## Maximum atomic spin moment and density of states near the Fermi level of crystals that contain germanium

Using SIESTA at the PBE level, we calculated the maximum atomic spin moment and density of states near the Fermi level of 17 crystals that contain germanium. The values are listed below. Structural relaxation was done beforehand, with PBEsol. Note the mean atomic mass column: it comes straight from the formula rather than from the calculations.

```
crystal,structure,max. spin moment of an atom (μB),mean atomic mass (u),DOS within 0.2 eV of the Fermi level (states/eV per atom)
CrAl2FeGe2,P-4m2,1.84,51,0.41
FeGe2,I4/mcm,1.31,67,0.45
ZrCoGe2,Pmc2_1,0.18,74,0.59
VGeSnC,P3m1,1.31,64,0.60
CrFeCu4Ge2,R-3m,3.35,63,0.61
Hf3Co3SiGe2,P-6,0.23,98,0.62
Co2Ru2Si3Ge,Pm,0.46,60,0.64
ZnCo2Ge,Heusler,0.06,64,0.65
Zr3Co3SiGe2,P-6,0.25,69,0.68
Mn2SiGe,P2_1,1.17,53,0.70
Fe3Ge,Cu3Au type,2.17,60,0.71
MnFeGe,P6_3/mmc,2.33,61,0.72
Mn6GeSnC2,P4/mmm,1.23,54,0.73
CoGe,R-3m,0.29,66,0.81
Nb3Co3SiGe2,P-6,0.20,70,0.86
Mn3Ge,Cu3Au type,1.78,59,1.11
Ir2SiGe,Heusler,0.00,121,1.16
```

As the maximum atomic spin moment becomes larger, the mean atomic mass mostly becomes lower, with some exceptions. The trend does not hold everywhere. Compare CrFeCu4Ge2 and Mn2SiGe, with a maximum atomic spin moment of 3.35 μB and 1.17 μB respectively. Although CrFeCu4Ge2 has the larger maximum atomic spin moment, its mean atomic mass of 63 u is higher than the 53 u found for Mn2SiGe. The same is true of MnFeGe and Mn6GeSnC2. With a maximum atomic spin moment of 2.33 μB, MnFeGe sits above Mn6GeSnC2 at 1.23 μB, yet the mean atomic mass of MnFeGe (61 u) is higher than that of Mn6GeSnC2 (54 u).